Given: the ionisation energy and minimum direct gap of 11 films with (110) faces, as calculated with r2SCAN+D3(BJ) in VASP. Structures: relaxed with PBEsol before the calculations reported here.

| crystal | crystal structure | film | ionisation energy (eV) | minimum direct gap (eV) |
|---|---|---|---|---|
| SiO2(110) | C222_1 | 4.4 Å | 8.79 | 6.27 |
| CdCN2(110) | I-42d | 3.4 Å | 5.57 | 3.56 |
| CaGeN2(110) | I-42d | 7.7 Å | 4.72 | 2.39 |
| CuI(110) | zinc blende | 10.6 Å | 4.80 | 2.05 |
| MgS(110) | rock salt | 9.2 Å | 5.13 | 2.01 |
| SnS2(110) | I-42d | 12.2 Å | 6.76 | 1.89 |
| BP(110) | zinc blende | 12.8 Å | 5.71 | 1.77 |
| AlAs(110) | – | 14 Å, As at the surface | 5.64 | 1.67 |
| GaCuSe2(110) | I-42d | 5.9 Å | 5.49 | 1.09 |
| InN(110) | zinc blende | 8.8 Å | 5.36 | 0.69 |
| HgSe(110) | zinc blende | 13.1 Å | 5.45 | 0.45 |

Of these, SiO2(110) has the highest ionisation energy (8.79 eV) and CaGeN2(110) the lowest ionisation energy (4.72 eV). Here the ionisation energy does not follow the minimum direct gap in any clear pattern.